**Point defects in crystals that contain zirconium with their calculated maximum atomic spin moment and gap between filled and empty levels**

The table lists the maximum atomic spin moment and gap between filled and empty levels of 11 point defects in crystals that contain zirconium. All values were calculated with HSE06 in VASP. Before these calculations, the structures had been relaxed with r2SCAN.

```
crystal     crystal structure                                      defect  max. spin moment of an atom (μB)  gap between filled and empty levels (eV)
ZrSiC2                   P3m1                   V-doped, cell of 32 atoms                               0.1                                       0.0
ZrHfTi2O8                Imm2                                      25% Al                               0.2                                       0.0
Ba2ZrSnO6              P4/mmm                Ba vacancy, cell of 29 atoms                               0.2                                       0.0
ZrO2                 P4_2/nmc                                    12.5% Ag                               0.3                                       1.4
Li2ZrTeO6                  R3                   V-doped, cell of 40 atoms                               0.3                                       0.7
BaZrO3       cubic perovskite                   P-doped, cell of 40 atoms                               0.3                                       1.4
Ba3ZrTi2O9               Amm2  Ba vacancy (site 1 of 2), cell of 29 atoms                               0.4                                       0.0
ZrHfSi2O8               P-4m2                                     12.5% N                               0.6                                       2.2
Ba2ZrPbO6                I4/m                                     8.33% N                               0.6                                       2.0
Zr3SiO8                  Cmmm                  Nb-doped, cell of 24 atoms                               0.8                                       2.1
BaNaZrNbO6              F-43m            O interstitial, cell of 31 atoms                               1.3                                       2.5
```

In most pairs of crystals, the one with the larger gap between filled and empty levels also has the larger maximum atomic spin moment. Compare ZrO2 with 12.5% Ag with the Ba vacancy in Ba3ZrTi2O9. With 1.4 eV against 0.0 eV, ZrO2 with 12.5% Ag has the larger gap between filled and empty levels. Its maximum atomic spin moment, however, is smaller, at 0.3 μB against 0.4 μB. Among these crystals, the O interstitial in BaNaZrNbO6 has the largest maximum atomic spin moment (1.3 μB) and V-doped ZrSiC2 the smallest maximum atomic spin moment (0.1 μB).